### Calculated ionisation energy, band gap and electron affinity for films with (110) faces

For 9 films with (110) faces, the ionisation energy, band gap and electron affinity were calculated with revPBE using SIESTA, and the results are given below. The crystal structures had been relaxed with PBE before these calculations.

| crystal | crystal structure | film | ionisation energy (eV) | band gap (eV) | electron affinity (eV) |
|---|---|---|---|---|---|
| TiSiO4(110) | I4_1md | 8.8 Å | 7.46 | 2.261 | 5.197 |
| TaBiO4(110) | I4_1/amd | 8.0 Å | 7.14 | 2.973 | 4.170 |
| K3Ag2Cl5(110) | – | 11 Å, Ag at the surface | 6.61 | 2.541 | 4.067 |
| KCl(110) | – | 11 Å, K at the surface | 5.27 | 4.744 | 0.528 |
| SiC(110) | zinc blende | 13.9 Å, H-capped | 5.02 | 1.732 | 3.289 |
| Pb2SeS(110) | P4/mmm | 6.1 Å | 4.38 | 1.568 | 2.812 |
| LaSO(110) | Cmce | 5.4 Å | 3.74 | 2.252 | 1.484 |
| Sc4InN5(110) | I4/mmm | 9.1 Å | 3.52 | 0.913 | 2.607 |
| Ca3BN3(110) | P4/mmm | 5.1 Å | 2.40 | 1.287 | 1.110 |

As a tendency, the ionisation energy increases with the band gap, so crystals with a larger band gap mostly show a higher ionisation energy. The tendency does not hold for KCl(110) and TiSiO4(110). Although the band gap of KCl(110) is larger (4.744 eV against 2.261 eV), its ionisation energy is lower (5.27 eV against 7.46 eV). The band gap of KCl(110), 4.744 eV, is the largest value in the table, and that of Sc4InN5(110), 0.913 eV, is the smallest.